Point defects in crystals that contain barium: density of states near the Fermi level, maximum shift of a host atom and outward shift of the neighbours

Below are 8 point defects in crystals that contain barium with their density of states near the Fermi level, maximum shift of a host atom and outward shift of the neighbours, all computed at the r2SCAN level using the unnamed code.

```
crystal     crystal structure                                      defect  DOS within 0.4 eV of the Fermi level (states/eV per atom)  max. shift of a host atom (Å)  mean outward shift of neighbours (Å)
BaAl2             cubic Laves                Ba vacancy, cell of 23 atoms                                                      0.501                          0.158                                -0.040
BaPtP                   P2_13                Ba vacancy, cell of 23 atoms                                                      0.368                          0.181                                -0.026
Ba2YCu3O8              P4/mmm   O vacancy (site 3 of 3), cell of 27 atoms                                                      0.313                          0.157                                 0.059
Ba2MoO4                I4/mmm  O vacancy (next to 2 Mo), cell of 34 atoms                                                      0.464                          0.066                                -0.020
Ba3TiTa2O9              P-3m1         Ti-on-Ta antisite, cell of 45 atoms                                                      0.251                          0.047                                 0.022
BaSi2               CdI2 type         Ba-on-Si antisite, cell of 54 atoms                                                      0.325                          0.402                                 0.211
Ba3Ti2TaO9             P4/mmm         Ta-on-Ti antisite, cell of 30 atoms                                                      0.221                          0.068                                -0.013
BaCuAs               P6_3/mmc         As-on-Cu antisite, cell of 24 atoms                                                      0.162                          0.239                                 0.239
```

Of all entries, the Ba vacancy in BaAl2 has the highest density of states near the Fermi level, at 0.501 states/eV per atom, and the As-on-Cu antisite in BaCuAs the lowest, at 0.162 states/eV per atom. Across the table, density of states near the Fermi level and outward shift of the neighbours mostly move in opposite directions, a higher density of states near the Fermi level usually meaning a smaller outward shift of the neighbours. The Ba-on-Si antisite in BaSi2 runs against this trend: its density of states near the Fermi level is higher than that of the Ta-on-Ti antisite in Ba3Ti2TaO9 (0.325 states/eV per atom against 0.221 states/eV per atom), yet its outward shift of the neighbours, at 0.211 Å, is larger than the -0.013 Å of the Ta-on-Ti antisite in Ba3Ti2TaO9.